### Calculated band gap and effective hole mass for crystals of space group R-3m

Calculations with LDA in SIESTA 5.4.2 gave the band gap and effective hole mass for 6 crystals of space group R-3m, which are tabulated below. Structural relaxation had been performed beforehand with r2SCAN. The column for mean atomic mass followed from the composition alone and did not depend on the calculations.

| crystal | band gap (eV) | hole mass (mₑ) | mean atomic mass (u) |
|---|---|---|---|
| Ga4Cl7 | 2.828 | 2.411 | 48 |
| Ga4Br7 | 1.932 | 1.888 | 76 |
| YScIn2N4 | 1.826 | 0.595 | 52 |
| LiBiO2 | 1.107 | 1.189 | 62 |
| KBiO2 | 0.837 | 2.224 | 70 |
| Ga4I7 | 0.630 | 1.166 | 106 |

Of the crystals listed, Ga4Cl7 had the largest band gap (2.828 eV) and Ga4I7 the smallest (0.630 eV). In general, a higher mean atomic mass went together with a smaller band gap, although not in every case. The tendency did not hold for Ga4Br7 compared with LiBiO2: with a higher mean atomic mass (76 u against 62 u), Ga4Br7 had a larger band gap, 1.932 eV against 1.107 eV. In the series Ga4Cl7 2.828 eV, Ga4Br7 1.932 eV, Ga4I7 0.630 eV, where only one element changed down its group, the band gap dropped with each step.